**A look at transverse speed of sound and shear modulus across crystals that contain oxygen**

Here are 8 crystals that contain oxygen, and for each one we've got the transverse speed of sound and shear modulus, computed with MACE-MPA-0+D3(BJ) using MACE 0.3.16.

```
crystal	structure	transverse speed of sound (km/s)	shear modulus (GPa)
Si3SnO8	P2/m	5.692	165.4
GeO2	rutile	4.707	134.2
BaSrTiSnO6	I-4	3.884	93.2
Zr5HfN6O3	Cm	3.271	74.7
BaTiO3	R3m	3.296	64.2
Hf2AsClO2	P2_1	2.260	45.0
MgZn3Hg2O6	C2	1.874	25.2
CaHgO2	R-3m	1.485	14.3
```

There's a general trend here: the higher the transverse speed of sound, the higher the shear modulus, more or less. It doesn't hold for BaTiO3 compared with Zr5HfN6O3. Its transverse speed of sound is higher (3.296 km/s against 3.271 km/s), yet its shear modulus, at 64.2 GPa, is lower than that of Zr5HfN6O3, at 74.7 GPa. Si3SnO8 has the highest shear modulus here, 165.4 GPa. At the other end is CaHgO2, with 14.3 GPa.